# Films that contain tellurium, with electron affinity, band gap and ionisation energy

Each of the 8 films that contain tellurium in this table has its electron affinity, band gap and ionisation energy given, calculated with PBE in CP2K. The geometries come from an earlier relaxation with PBEsol, not from the method used for the values.

| crystal | crystal structure | film | electron affinity (eV) | band gap (eV) | ionisation energy (eV) |
|---|---|---|---|---|---|
| Zn5Te3Se2(11-20) | R3m | 8.4 Å | 3.493 | 1.79 | 5.3 |
| ZnTe(10-10) | wurtzite | 11.1 Å | 3.143 | 1.75 | 4.9 |
| Pb4TeSe2S(110) | P4mm | 12.3 Å | 3.663 | 0.73 | 4.4 |
| Pb2TeSe(110) | Pmc2_1 | 12.7 Å | 3.815 | 0.70 | 4.5 |
| CdPb3Te4(11-20) | R-3m | 11.2 Å | 3.748 | 0.56 | 4.3 |
| Sn4Pb2Te3Se3(110) | P2/m | 7.6 Å | 4.356 | 0.51 | 4.9 |
| GeSnTeSe(010) | Cm | 6.3 Å | 4.059 | 0.51 | 4.6 |
| Sc2GeTe2Se2(100) | Imm2 | 14.0 Å | 4.183 | 0.33 | 4.5 |

The band gap ranges from 0.33 eV for Sc2GeTe2Se2(100) up to 1.79 eV for Zn5Te3Se2(11-20). Crystals with a larger electron affinity mostly have a smaller band gap. Compare Zn5Te3Se2(11-20) and ZnTe(10-10). The electron affinity of Zn5Te3Se2(11-20) is larger, 3.493 eV against 3.143 eV, but its band gap is larger: 1.79 eV against 1.75 eV.